### Maximum shift of a host atom and outward shift of the neighbours of oxygen vacancies

The table below lists maximum shift of a host atom and outward shift of the neighbours for 16 oxygen vacancies, calculated with PET-MAD-S 1.6 in UPET 0.3.1.

| crystal | crystal structure | defect | max. shift of a host atom (Å) | mean outward shift of neighbours (Å) |
|---|---|---|---|---|
| IrMoO5 | Amm2 | O vacancy (next to 1 Ir and 1 Mo), +1.2% biaxial strain in the (001) plane, cell of 27 atoms | 0.608 | 0.134 |
| HfNbW2O8 | P2/m | O vacancy (next to 2 Nb and 1 W), cell of 23 atoms | 0.725 | −0.390 |
| CaZnO2 | P3m1 | O vacancy (site 1 of 6), cell of 35 atoms | 0.048 | 0.013 |
| ReW2O9 | Cmmm | O vacancy (site 2 of 4), cell of 23 atoms | 0.273 | 0.163 |
| ReBiO4 | Cmcm | O vacancy (site 1 of 3), cell of 23 atoms | 0.315 | −0.066 |
| Li3VO4 | Pmn2_1 | O vacancy (site 3 of 3), cell of 31 atoms | 0.247 | 0.134 |
| SrW2O6 | C2/m | O vacancy (site 1 of 2), cell of 26 atoms | 0.421 | −0.070 |
| CsW3O9 | P6/mmm | O vacancy (4-fold site), cell of 25 atoms | 0.825 | 0.490 |
| HfO2 | P2_1/c | O vacancy (4-fold site), cell of 23 atoms | 0.082 | −0.006 |
| HfGe2SnO8 | Cmm2 | O vacancy (site 2 of 4), cell of 23 atoms | 0.654 | −0.030 |
| HfWO5 | Pm | O vacancy (site 5 of 5), cell of 27 atoms | 0.655 | 0.426 |
| SiO2 | C2 | O vacancy (site 3 of 8), cell of 23 atoms | 0.349 | −0.242 |
| RuO2 | P4_2/mnm | O vacancy, cell of 23 atoms | 0.071 | −0.065 |
| Sc2GaInO6 | R3 | O vacancy (site 1 of 2), cell of 39 atoms | 0.608 | −0.058 |
| IrO2 | P4_2/mnm | O vacancy, cell of 23 atoms | 0.233 | −0.165 |
| AlInCu2O4 | P2/m | O vacancy (next to 1 Al and 1 Cu), −0.8% biaxial strain in the (001) plane, cell of 31 atoms | 0.433 | −0.035 |

- In this table I see no clear relation between outward shift of the neighbours and maximum shift of a host atom.
- The mean maximum shift of a host atom is 0.580 Å for the 5 crystals that contain tungsten and 0.332 Å for the rest.
- The maximum shift of a host atom is largest for the O vacancy in CsW3O9, with 0.825 Å, and smallest for the O vacancy in CaZnO2, with 0.048 Å.